The net spin moment per atom and degree of spin polarisation near the Fermi level of crystals that contain silver

For 20 crystals that contain silver we list here the net spin moment per atom and degree of spin polarisation near the Fermi level, which were obtained from calculations with LDA, carried out in FLEUR MaX-R8.1. All structures had first been relaxed with PBEsol, and the present calculations were carried out on these relaxed structures. Unlike the other columns, the mean atomic mass requires no calculation of this kind, since it is fixed by the formula alone.

```
crystal            mean atomic mass (u)  net moment per atom (μB)  degree of spin polarisation (%)
MnFeAgGe (F-43m)                  72.82                       1.2                             19.6
MnCoAgGe (F-43m)                  73.59                       0.9                             21.2
NiAg (P4/mmm)                     83.28                       0.1                             36.6
GdAgGe (P-62m)                   112.58                       2.3                             15.8
CoAg (CsCl type)                  83.40                       0.8                             73.3
CoAg (NiAs type)                  83.40                       0.8                             75.8
CrAgTe2 (R3m)                    103.77                       0.8                             62.9
CoAgMo6 (Pm-3)                    92.81                       0.0                              3.5
MnAg2Sn (Heusler)                 97.35                       1.0                             36.0
CoCuAg (Imm2)                     76.78                       0.5                             76.0
CoNi2Ag3 (Cm)                     83.32                       0.4                             75.7
VAgSeO (Pmm2)                     63.45                       0.4                             32.9
NiAg (R-3m)                       83.28                       0.1                             42.6
Al2CoAg (P4mm)                    55.19                       0.1                             22.2
Co5CuAg2 (P3m1)                   71.74                       1.0                             59.8
CoCu2Ag (Pmm2)                    73.47                       0.4                             60.2
AlCoAg2 (R-3m)                    75.41                       0.4                             60.7
CoAg3 (Imm2)                      95.64                       0.4                             66.8
MnAg2Si (Heusler)                 74.69                       1.0                             29.9
Fe6AgPt (P4/mmm)                  79.75                       1.9                             26.3
```

If one sets the mean atomic mass against the degree of spin polarisation near the Fermi level, no consistent pattern emerges for these crystals. The 3 crystals that contain germanium have a mean degree of spin polarisation near the Fermi level of 18.9 %, whereas the others average 49.5 %.